Calculated maximum shift of a host atom and outward shift of the neighbours for point defects in crystals that contain germanium

This table covers 9 point defects in crystals that contain germanium. Its columns hold the maximum shift of a host atom and outward shift of the neighbours, which we obtain from Tersoff calculations in LAMMPS 22 Jul 2025.

```
crystal	crystal structure	defect	max. shift of a host atom (Å)	mean outward shift of neighbours (Å)
SiGe7	C2/m	Si-on-Ge antisite (site 5 of 5), cell of 32 atoms	0.03	-0.031
SiGe	zinc blende	Si-on-Ge antisite, cell of 32 atoms	0.03	-0.034
Si5Ge7	P3m1	Si vacancy (site 4 of 5), cell of 47 atoms	0.16	0.128
SiGe11	P3m1	Ge vacancy (site 5 of 11), cell of 47 atoms	0.16	0.101
Si5Ge2	R3m	Ge vacancy (site 3 of 4), cell of 41 atoms	0.17	0.163
SiGe3	P3m1	Si vacancy (site 1 of 3), cell of 35 atoms	0.18	0.179
Si5Ge3	C2/c	Si vacancy (site 2 of 3), cell of 31 atoms	0.20	0.165
Si7Ge	R3m	Si vacancy (site 3 of 7), cell of 31 atoms	0.23	0.121
Si11Ge	Cm	Si vacancy (site 3 of 11), cell of 35 atoms	0.24	0.211
```

On the whole, the crystals with the larger outward shift of the neighbours also have the larger maximum shift of a host atom. The tendency fails for the Ge vacancy in Si5Ge2 against the Si vacancy in Si7Ge: the outward shift of the neighbours of the Ge vacancy in Si5Ge2 is larger (0.163 Å versus 0.121 Å), and still its maximum shift of a host atom is smaller (0.17 Å versus 0.23 Å).